Calculations with PBEsol in VASP give the density and mean nearest-neighbour distance of the 17 crystals that contain titanium collected in the table. The column for mean atomic mass is included for comparison. It is fixed by the formula rather than obtained from the calculations.

```
crystal             mean atomic mass (u)  density (g/cm³)  mean nearest-neighbour distance (Å)
Ti3VC2N2 (Cm)                       30.8             5.48                               2.0788
ZrTiGe2 (Amm2)                      71.1             6.88                               2.6446
TiGe4SnO12 (C2)                     36.1             4.52                               1.7704
KLaZrTiO6 (I-4)                     41.3             5.41                               2.0991
TiRuP (P-62m)                       60.0             7.42                               2.4407
Zr3TiC4 (Pm-3m)                     46.2             6.33                               2.2969
La2TiZnO6 (R-3)                     48.7             6.68                               2.0447
RbScTi2O6 (I-42m)                   32.2             4.78                               2.0575
Sr2TiBiO6 (Fm-3m)                   52.8             6.33                               2.1556
Hf4TiNbN6 (P3m1)                    78.2            11.95                               2.2055
Ti2NbVN4 (Pmmm)                     37.0             6.51                               2.0792
TiHg4GeSe8 (C2)                    111.0             7.00                               2.4732
Ti4NbCrN6 (P-3m1)                   35.0             6.22                               2.0927
Ti2ZnCuSi4 (P-4m2)                  42.1             5.15                               2.5186
Ti2GaC (P6_3/mmc)                   44.4             5.52                               2.2715
TiNiO3 (R3c)                        30.9             5.25                               1.8958
HfTiS4 (P-4m2)                      59.1             5.27                               2.4582
```

Of all the crystals listed, ZrTiGe2 has the largest mean nearest-neighbour distance (2.6446 Å) and TiGe4SnO12 the smallest (1.7704 Å). There is a tendency for mean atomic mass and mean nearest-neighbour distance to go together: a higher mean atomic mass generally comes with a larger mean nearest-neighbour distance. The tendency has exceptions. One is Hf4TiNbN6, which has a higher mean atomic mass than Ti2ZnCuSi4 (78.2 u against 42.1 u) but a mean nearest-neighbour distance of 2.2055 Å, smaller than the 2.5186 Å of Ti2ZnCuSi4. Another counter-example is provided by TiGe4SnO12 and Ti3VC2N2. Of the two, TiGe4SnO12 has the higher mean atomic mass (36.1 u against 30.8 u), but its mean nearest-neighbour distance (1.7704 Å) is smaller than that of Ti3VC2N2 (2.0788 Å).